Here we compare 9 films with (100) faces. We calculate their surface energy and minimum direct gap with AM05, using SIESTA.

```
crystal          crystal structure    film  surface energy (J/m²)  minimum direct gap (eV)
GaIn4As4P(100)               I-4m2   4.2 Å                   0.45                      1.4
NbCuO3(100)                   C2/m  10.2 Å                   0.42                      1.5
ZrHfO4(100)                   P2_1  10.1 Å                   1.81                      3.4
SrZnNF(100)                 P4/nmm   3.7 Å                   0.85                      1.2
TiSnO4(100)                  I-4m2   5.8 Å                   0.65                      2.3
Cd2SeS(100)                 Pmn2_1   6.4 Å                   0.40                      1.8
Zn5TeSe2S2(100)              I-4m2   8.1 Å                   0.39                      1.8
Cs5Sr2Sb3(100)              I4/mmm  11.7 Å                   0.29                      0.6
BaIF(100)                   P4/nmm  13.8 Å                   0.34                      4.2
```

We find the highest surface energy for ZrHfO4(100), at 1.81 J/m², and the lowest surface energy for Cs5Sr2Sb3(100), at 0.29 J/m². Knowing the surface energy of a crystal in this table tells us little about its minimum direct gap. The 3 crystals that contain oxygen have a mean surface energy of 0.96 J/m², while the others average 0.45 J/m².